# Table of density of states near the Fermi level, maximum atomic spin moment and Fermi velocity for crystals of two elements

This table contains calculated values of the density of states near the Fermi level, maximum atomic spin moment and Fermi velocity for 18 crystals of two elements. The calculations were made with r2SCAN in the unnamed code.

| crystal | structure | DOS within 0.2 eV of the Fermi level (states/eV per atom) | max. spin moment of an atom (μB) | mean Fermi velocity (×10⁵ m/s) |
|---|---|---|---|---|
| MnAu | CsCl type | 0.4 | 4.21 | 9.293 |
| MnAu2 | I4/mmm | 0.3 | 4.15 | 8.710 |
| MnAg | CsCl type | 0.5 | 4.22 | 8.475 |
| MnZn3 | Cu3Au type | 0.5 | 3.58 | 6.558 |
| FePt2 | I4/mmm | 0.6 | 3.33 | 6.164 |
| ZrCo | CsCl type | 0.5 | 1.48 | 5.314 |
| CoCu3 | Cu3Au type | 0.4 | 1.79 | 5.102 |
| CoMo | CsCl type | 0.8 | 1.84 | 5.054 |
| AgRu3 | Cu3Au type | 0.8 | 1.26 | 4.986 |
| GdCd | CsCl type | 0.6 | 7.37 | 4.797 |
| FeNi2 | I4/mmm | 0.6 | 2.97 | 4.736 |
| CrTe | NiAs type | 0.4 | 3.86 | 4.163 |
| Co3Pt | Cu3Au type | 0.7 | 2.08 | 4.158 |
| CoCu | CsCl type | 0.9 | 1.85 | 3.775 |
| Ni2Pt | I4/mmm | 1.1 | 0.87 | 3.489 |
| Gd2C | R-3m | 0.4 | 7.18 | 3.428 |
| NiPt2 | fluorite | 0.7 | 1.19 | 3.312 |
| PrO2 | fluorite | 1.6 | 1.25 | 0.879 |

A tendency is seen for the density of states near the Fermi level to be lower in crystals whose maximum atomic spin moment is larger. GdCd does not follow this tendency. Compared with CoCu3, it has the larger maximum atomic spin moment (7.37 μB against 1.79 μB), but the higher density of states near the Fermi level (0.6 states/eV per atom against 0.4 states/eV per atom).